Crystals of two elements: bulk modulus, shear modulus and Poisson's ratio

For 16 crystals of two elements, LDA calculations in SIESTA yield the bulk modulus, shear modulus and Poisson's ratio shown in the table. Unlike the other columns, the mean atomic mass follows from the formula rather than from the calculations.

\begin{tabular}{lrrrrr}
\hline
crystal & structure & mean atomic mass (u) & bulk modulus (GPa) & shear modulus (GPa) & Poisson's ratio \\
\hline
NbC & rock salt & 52.5 & 337.5 & 229 & 0.224 \\
WO2 & rutile & 71.9 & 336.1 & 160 & 0.295 \\
Al3Co2 & P-3m1 & 39.8 & 156.0 & 89 & 0.261 \\
AlNi & CsCl type & 42.8 & 186.0 & 87 & 0.298 \\
TaS2 & R3m & 81.7 & 66.4 & 39 & 0.254 \\
SnS & rock salt & 75.4 & 65.8 & 37 & 0.265 \\
GaPd & CsCl type & 88.1 & 173.6 & 31 & 0.415 \\
Li3Bi & Fm-3m & 57.4 & 33.5 & 27 & 0.182 \\
PdTe & NiAs type & 117.0 & 120.8 & 27 & 0.397 \\
In2S3 & R-3m & 65.2 & 47.0 & 27 & 0.262 \\
MgCl2 & Pnnm & 31.7 & 46.9 & 24 & 0.285 \\
SnSe & Pnma & 98.8 & 40.8 & 23 & 0.264 \\
Mg3Sb2 & P-3m1 & 63.3 & 48.0 & 21 & 0.312 \\
Na3P & P6\_3/mmc & 25.0 & 29.6 & 18 & 0.250 \\
MgS & wurtzite & 28.2 & 59.0 & 17 & 0.370 \\
InBi & zinc blende & 161.9 & 40.1 & 16 & 0.326 \\
\hline
\end{tabular}

A higher bulk modulus usually goes with a higher shear modulus in this set. Compare MgS and Li3Bi. The bulk modulus of MgS is higher, 59.0 GPa against 33.5 GPa, yet its shear modulus of 17 GPa is lower than the 27 GPa of Li3Bi. NbC tops the table in bulk modulus with 337.5 GPa. Na3P sits at the bottom with 29.6 GPa.